Table of Young's modulus, lattice parameter a and bulk modulus for crystals of the Cu3Au type

Listed below are the calculated Young's modulus, lattice parameter a and bulk modulus of 15 crystals of the Cu3Au type. All values come from AM05 calculations carried out in VASP.

| crystal | Young's modulus (GPa) | a (Å) | bulk modulus (GPa) |
|---|---|---|---|
| Mg3Sc | 45 | 4.488 | 45.07 |
| ScIn3 | 74 | 4.458 | 64.12 |
| ScGa3 | 119 | 4.048 | 83.34 |
| Au3Pd | 96 | 4.020 | 181.18 |
| NiAu3 | 94 | 3.941 | 182.87 |
| MnNi3 | 274 | 3.500 | 201.31 |
| FeNi3 | 282 | 3.483 | 221.91 |
| ScPt3 | 286 | 3.946 | 227.39 |
| Co3Pt | 304 | 3.598 | 236.64 |
| Ni3Pt | 274 | 3.593 | 236.90 |
| MnPt3 | 291 | 3.863 | 255.31 |
| CoPt3 | 288 | 3.819 | 268.73 |
| NiPt3 | 275 | 3.815 | 273.45 |
| InIr3 | 265 | 3.930 | 282.58 |
| GaIr3 | 271 | 3.828 | 310.35 |

The largest lattice parameter a in the table belongs to Mg3Sc, at 4.488 Å, and the smallest to FeNi3, at 3.483 Å. The lattice parameter a broadly runs against the Young's modulus: where the Young's modulus is higher, the lattice parameter a is mostly smaller. An exception is found in MnPt3 and MnNi3: although the Young's modulus of MnPt3 is higher (291 GPa against 274 GPa), its lattice parameter a is larger than that of MnNi3 (3.863 Å against 3.500 Å). The 4 crystals that contain scandium have a mean lattice parameter a of 4.235 Å, while the others have a mean of 3.763 Å.